A table of crystals that contain tantalum with their Fermi velocity and density of states near the Fermi level

Calculations with LDA in VASP 6.6.1 give the Fermi velocity and density of states near the Fermi level for the 12 crystals that contain tantalum in the table below. Before these calculations, the structures were relaxed with a different method, r2SCAN. Note the difference in origin: the mean atomic mass follows from the formula, while the other values were calculated.

| crystal | structure | mean Fermi velocity (×10⁵ m/s) | DOS within 0.2 eV of the Fermi level (states/eV per atom) | mean atomic mass (u) |
|---|---|---|---|---|
| TaGe2 | I4/mmm | 7.78 | 0.3 | 109 |
| TiTaC2 | P4/mmm | 6.68 | 0.3 | 63 |
| TaW | Cmme | 5.89 | 0.7 | 182 |
| TaAlCu2 | P4/mmm | 5.80 | 0.5 | 84 |
| Ta2SiC | R-3m | 5.21 | 0.7 | 100 |
| Ta2F | Fmmm | 5.06 | 0.6 | 127 |
| TaNbSiC | R3m | 4.91 | 0.7 | 78 |
| Ta2Cl | C2/m | 4.09 | 0.7 | 132 |
| TaMoSiC | R3m | 3.74 | 0.8 | 79 |
| Ta2Br | C2/m | 3.70 | 0.8 | 147 |
| Ta2I | C2/m | 3.54 | 0.9 | 163 |
| TaAlCo2 | Heusler | 2.28 | 0.9 | 81 |

The Fermi velocity ranges from 2.28 ×10⁵ m/s for TaAlCo2 up to 7.78 ×10⁵ m/s for TaGe2. On the whole, the density of states near the Fermi level is lower where the Fermi velocity is higher, although this is a tendency and not a strict rule. TaW and Ta2F go against this. Although TaW has the higher Fermi velocity of the two (5.89 ×10⁵ m/s and 5.06 ×10⁵ m/s), its density of states near the Fermi level of 0.7 states/eV per atom is higher than the 0.6 states/eV per atom of Ta2F. Consider the series Ta2Cl 4.09 ×10⁵ m/s, Ta2Br 3.70 ×10⁵ m/s, Ta2I 3.54 ×10⁵ m/s. Here one element is replaced by the next one down its group, and each time the Fermi velocity decreases.